The following entries cover 6 crystals of space group Cm. Their band gaps are calculated values, obtained with revPBE+D3(BJ) in CP2K 2026.2. All structures used here had first been relaxed with r2SCAN. The column of mean atomic mass is fixed by the formula of each crystal and is not a computed result.

| crystal | mean atomic mass (u) | band gap (eV) |
|---|---|---|
| Si2GeSn5 | 90.29 | 0.0 |
| Si2GePb5 | 145.60 | 0.0 |
| AlInSe3 | 75.74 | 0.7 |
| Si2GeC5 | 23.61 | 1.3 |
| AlInS3 | 47.60 | 1.5 |
| AlInO3 | 37.96 | 2.2 |

The band gap and the mean atomic mass broadly move in opposite directions: where the former is larger, the latter is usually lower. The tendency does not hold for AlInS3 and Si2GeC5. With a band gap of 1.5 eV, AlInS3 exceeds Si2GeC5 (1.3 eV), while its mean atomic mass of 47.60 u is higher than the 23.61 u of Si2GeC5. A mean band gap of 1.5 eV is found for the 3 crystals that contain indium, and one of 0.4 eV for the remainder. Descending a group in one element gives the series AlInO3 2.2 eV, AlInS3 1.5 eV, AlInSe3 0.7 eV, and the band gap falls at every step.

Measured band gaps are usually larger than those obtained with revPBE+D3(BJ).